### Table of gap between filled and empty levels and substitution energy for point defects in crystals that contain selenium

For 8 point defects in crystals that contain selenium I calculated the gap between filled and empty levels and substitution energy with r2SCAN, running the calculations in GPAW. The results are in the table that follows.

| crystal | crystal structure | defect | gap between filled and empty levels (eV) | substitution energy (eV) |
|---|---|---|---|---|
| Cd2HgSe3 | I-4m2 | As-doped, cell of 30 atoms | 0.0 | 2.2 |
| Be4Te3Se | P-43m | Bi-doped, cell of 32 atoms | 0.0 | 2.6 |
| CdCu2GeSe4 | I-42m | As-doped, cell of 32 atoms | 0.0 | 1.0 |
| Zn4TeSe3 | P-43m | P-doped, cell of 32 atoms | 0.0 | 1.2 |
| InCuSe2 | I-42d | Ga-doped, cell of 32 atoms | 0.1 | 0.0 |
| CdSe | wurtzite | Ca-doped, cell of 36 atoms | 1.2 | −2.4 |
| ZnCd3Se2S2 | P3m1 | Mg-doped, cell of 32 atoms | 1.3 | −1.6 |
| Ga2BiSe4 | P4/nnc | Al-doped, cell of 28 atoms | 2.4 | −0.8 |

On the whole, the substitution energy is lower where the gap between filled and empty levels is larger, though not in every case. Al-doped Ga2BiSe4 and Ca-doped CdSe go against this: with 2.4 eV against 1.2 eV, Al-doped Ga2BiSe4 has the larger gap between filled and empty levels, while its substitution energy (−0.8 eV) is higher than that of Ca-doped CdSe (−2.4 eV).

I treat the defects as neutral and give their energies for exchange of atoms with the pure elements.